Calculations with SevenNet-0 in SevenNet gave the distance to the site's neighbours, substitution energy and change in volume per atom of 12 indium-doped crystals, which are collected in the table.

```
crystal,crystal structure,defect,mean distance to neighbours (Å),substitution energy (eV),change in volume (%)
Si2Sn,I-4m2,"In-doped, cell of 30 atoms",2.590,0.345,0.2
ZnHgTeSe,R3m,"In-doped, cell of 28 atoms",2.732,-0.661,0.3
Ba2ZnAsN,P2_1/m,"In-doped, cell of 40 atoms",2.193,0.548,1.0
Li5Tl2,R-3m,"In-doped, cell of 28 atoms",3.062,-0.157,-0.3
MgGeN2,Pna2_1,"In-doped, cell of 32 atoms",2.177,2.403,2.1
Mg2ZnO3,C2/c,"In-doped, cell of 36 atoms",2.217,1.919,3.3
CdPb2SeS2,P3m1,"In-doped, cell of 24 atoms",2.811,-0.027,0.4
CdSnS3,R-3,"In-doped, cell of 30 atoms",2.559,-0.087,0.1
WN,P6_3/mmc,"In-doped, cell of 32 atoms",2.326,1.764,0.7
Hf8Al3Ge,P422,"In-doped, cell of 24 atoms",2.908,1.115,1.5
MgRh2O4,spinel,"In-doped, cell of 56 atoms",2.132,2.549,0.9
Mg6AlSn,P-6m2,"In-doped, cell of 24 atoms",3.170,0.024,0.8
```

Among these crystals the substitution energy is highest for In-doped MgRh2O4 (2.549 eV) and lowest for In-doped ZnHgTeSe (-0.661 eV). A higher substitution energy mostly goes together with a larger change in volume per atom in this table. In-doped Si2Sn and In-doped CdPb2SeS2 do not follow the tendency. The substitution energy is 0.345 eV for In-doped Si2Sn and -0.027 eV for In-doped CdPb2SeS2, so higher for In-doped Si2Sn, while the change in volume per atom of In-doped Si2Sn (0.2 %) is smaller than that of In-doped CdPb2SeS2 (0.4 %). A mean substitution energy of 1.724 eV is found for the 4 crystals that contain magnesium, and one of 0.355 eV for the others.

All defects are taken as neutral. Their energies are given for exchange of atoms with the pure elements.